This table gives calculated surface energy, electron affinity, ionisation energy and minimum direct gap for 10 films that contain oxygen. The method is LDA, and the calculations were done in the unnamed plane-wave code.

| crystal | crystal structure | film | surface energy (J/m²) | electron affinity (eV) | ionisation energy (eV) | minimum direct gap (eV) |
|---|---|---|---|---|---|---|
| Ga2O3(001) | C2/m | 16.8 Å | 1.46 | 5.800 | 7.07 | 1.29 |
| MgV2O6(110) | C2/m | 6.4 Å | 0.75 | 5.105 | 7.75 | 2.68 |
| Ag2O(111) | Pn-3m | 10.7 Å | 0.74 | 4.825 | 5.27 | 0.44 |
| SiO2(110) | rutile | 8.9 Å | 1.73 | 4.336 | 7.98 | 3.65 |
| TiO2(001) | rutile | 8.8 Å | 1.50 | 4.153 | 6.64 | 2.52 |
| BaBiClO2(100) | Cmcm | 5.8 Å | 0.88 | 3.955 | 6.45 | 2.50 |
| SiGeN2O(100) | P2_1 | 19.1 Å | 1.92 | 3.856 | 7.03 | 3.29 |
| Bi2SeO2(100) | I4/mmm | 7.7 Å | 0.72 | 3.676 | 5.05 | 1.54 |
| Sr2HfSnO6(100) | I4/m | 11.3 Å | 1.44 | 3.556 | 6.38 | 2.85 |
| Li2SiO3(110) | Cmc2_1 | 9.2 Å | 1.82 | 2.709 | 7.12 | 4.63 |

Crystals with a higher surface energy tend to have a larger minimum direct gap as well. Compare Ga2O3(001) with MgV2O6(110). With 1.46 J/m² against 0.75 J/m², Ga2O3(001) has the higher surface energy. Its minimum direct gap, however, is smaller, at 1.29 eV against 2.68 eV. Crystals that contain silicon, 3 in all, average 1.82 J/m² in surface energy, against 1.07 J/m² for the rest.